Crystals that contain sulfur: minimum direct gap and volume per atom

Using RPBE as implemented in VASP, the minimum direct gap and volume per atom were calculated for 12 crystals that contain sulfur. The results are shown below.

```
crystal   structure  minimum direct gap (eV)  volume per atom (Å³)
Pb7Se3S4       R-3m                      0.7                 29.39
Pb7Se3S4        R3m                      0.7                 29.40
CdS          P6_3mc                      1.2                 27.15
RbYS2          R-3m                      3.1                 28.87
YTlS2          R-3m                      2.7                 27.69
YAgS2          R-3m                      2.4                 22.55
Sc2SO2       I4/mmm                      2.3                 14.76
NaYS2          R-3m                      3.2                 23.85
Al2SeS       Pmn2_1                      1.9                 26.49
Zn2SeS         P3m1                      1.4                 22.74
Mg3ZnS4       Pm-3m                      0.4                 18.05
KYS2           R-3m                      3.2                 27.31
```

The volume per atom does not follow the minimum direct gap in any clear way for these crystals. A mean minimum direct gap of 2.9 eV is found for the 5 crystals that contain yttrium, and one of 1.2 eV for the rest.